We calculated band gaps for 7 crystals of space group C2/c. The runs used PBE in ABINIT. Results are in the table. All geometries come from a prior relaxation with PBEsol. The calculations do not give the mean atomic mass. The formula fixes it.

| crystal | band gap (eV) | mean atomic mass (u) |
|---|---|---|
| SnO2 | 1.23 | 50.2 |
| SnSiO4 | 2.66 | 35.1 |
| YNbO4 | 3.62 | 41.0 |
| LaNbO4 | 3.67 | 49.3 |
| SiGeO4 | 4.18 | 27.5 |
| Al2Si2O7 | 5.22 | 20.2 |
| SiO2 | 5.66 | 20.0 |

The band gap ranges from 1.23 eV for SnO2 to 5.66 eV for SiO2. The trend is negative. Crystals whose mean atomic mass is higher usually show a smaller band gap. Compare LaNbO4 and SnSiO4. Mean atomic mass: 49.3 u and 35.1 u. Band gap: 3.67 eV and 2.66 eV. So LaNbO4 has the higher mean atomic mass but the larger band gap. For crystals that contain silicon (4 of them), the average band gap is 4.43 eV. For the others it is 2.84 eV.